**Computed distance to the site's neighbours, change in volume per atom and maximum gap near the Fermi level of point defects in crystals that contain nitrogen**

Using Quantum ESPRESSO with PBEsol, we calculated the distance to the site's neighbours, change in volume per atom and maximum gap near the Fermi level of 7 point defects in crystals that contain nitrogen. Here are the numbers.

| crystal | crystal structure | defect | mean distance to neighbours (Å) | change in volume (%) | max. gap near the Fermi level (eV) |
|---|---|---|---|---|---|
| ScN | zinc blende | 3.7% Mg | 2.136 | -0.1 | 2.3 |
| AlGa2N3 | P3m1 | C-doped, cell of 48 atoms | 1.955 | 0.7 | 2.2 |
| GaN | Cmc2_1 | 25% C, −1.5% biaxial strain in the (11-20) plane | 1.952 | 0.9 | 1.8 |
| InAlN2 | R3m | 12.5% C | 2.057 | 1.5 | 0.7 |
| AlIn2N3 | P-3m1 | 6.25% Sn | 2.256 | 0.8 | 0.5 |
| ScAlIn2N4 | Pm | 25% O | 2.147 | 1.7 | 0.4 |
| Sc3AlN4 | R-3m | 25% S | 2.543 | 12.6 | 0.2 |

- Broadly speaking, the crystals whose change in volume per atom is larger are the ones whose maximum gap near the Fermi level is smaller.
- The trend does not hold for GaN with 25% C and AlIn2N3 with 6.25% Sn. The change in volume per atom is 0.9 % for GaN with 25% C and 0.8 % for AlIn2N3 with 6.25% Sn, while the maximum gap near the Fermi level is 1.8 eV for GaN with 25% C, which is larger than the 0.5 eV of AlIn2N3 with 6.25% Sn.
- Of all the crystals listed, ScN with 3.7% Mg has the largest maximum gap near the Fermi level at 2.3 eV, while Sc3AlN4 with 25% S has the smallest at 0.2 eV.
- If we take only the 3 crystals that contain indium, the mean maximum gap near the Fermi level is 0.5 eV. For the rest it is 1.6 eV.